Results for crystals that contain nickel: Poisson's ratio and magnetocrystalline anisotropy energy

Below are calculated values of Poisson's ratio and magnetocrystalline anisotropy energy for 10 crystals that contain nickel. All calculations used PBEsol in VASP.

```
crystal	structure	Poisson's ratio	magnetic anisotropy, positive for an easy axis (meV/atom)
Co2NiIr	P4/mmm	0.2728	-0.14
MnNi3	Cu3Au type	0.2769	0.00
CaCoNiGe2	I-4m2	0.2790	0.00
Co2NiPt	P4/mmm	0.2830	0.33
FeNi	P4/mmm	0.2855	0.04
FeNi3	Cu3Au type	0.2929	-0.01
Ni3Pt	Cu3Au type	0.3106	0.00
FeNiPd2	P4/mmm	0.3118	-0.04
Co2NiAg	P4/mmm	0.3128	0.13
MnNi	CsCl type	0.3685	0.00
```

In this table, the Poisson's ratio and the magnetocrystalline anisotropy energy show no clear relation. Co2NiPt and FeNi have nearly the same Poisson's ratio (0.2830 and 0.2855) but clearly different magnetocrystalline anisotropy energies (0.33 meV/atom and 0.04 meV/atom). Co2NiPt has the highest magnetocrystalline anisotropy energy in the table, 0.33 meV/atom, and Co2NiIr the lowest, -0.14 meV/atom.